The band gap and ionisation energy given here for 12 films that contain antimony were calculated, with HSE06 as the method and VASP as the code. All structures were first relaxed with PBE and then used as they were.

| crystal | crystal structure | film | band gap (eV) | ionisation energy (eV) |
|---|---|---|---|---|
| AlGaSbAs(11-20) | R3m | 8.5 Å | 1.5 | 5.3 |
| PbSbBrO2(100) | I4mm | 3.9 Å | 3.5 | 6.4 |
| Ga2In2SbAsN2(11-20) | – | 8 Å, Sb at the surface | 1.0 | 5.2 |
| B2SbP(110) | – | 8 Å, P at the surface | 0.8 | 5.2 |
| Ga3SbP2(010) | Imm2 | 6.1 Å | 0.2 | 4.8 |
| Ge2Sb2Te5(010) | Cm | 6.1 Å | 1.0 | 4.8 |
| Al4GaSb5(11-20) | R3m | 8.8 Å | 1.3 | 5.2 |
| Sb2Te2Se(010) | Pm | 10.5 Å | 0.6 | 5.1 |
| Al5SbAsP3(100) | – | 8 Å, Sb at the surface | 1.9 | 5.9 |
| Ga3Sb2As(100) | Imm2 | 4.3 Å | 1.8 | 5.4 |
| Al2GaSb3(11-20) | P3m1 | 8.8 Å | 1.4 | 5.2 |
| AlGaIn2Sb4(010) | Cm | 11.4 Å | 1.2 | 5.0 |

The largest band gap belongs to PbSbBrO2(100), at 3.5 eV. The smallest belongs to Ga3SbP2(010), at 0.2 eV. The band gap and the ionisation energy broadly follow each other in this table: where one is larger, the other is mostly higher. Compare AlGaIn2Sb4(010) and B2SbP(110): AlGaIn2Sb4(010) has a larger band gap, 1.2 eV against 0.8 eV, and still its ionisation energy of 5.0 eV is lower than the 5.2 eV of B2SbP(110).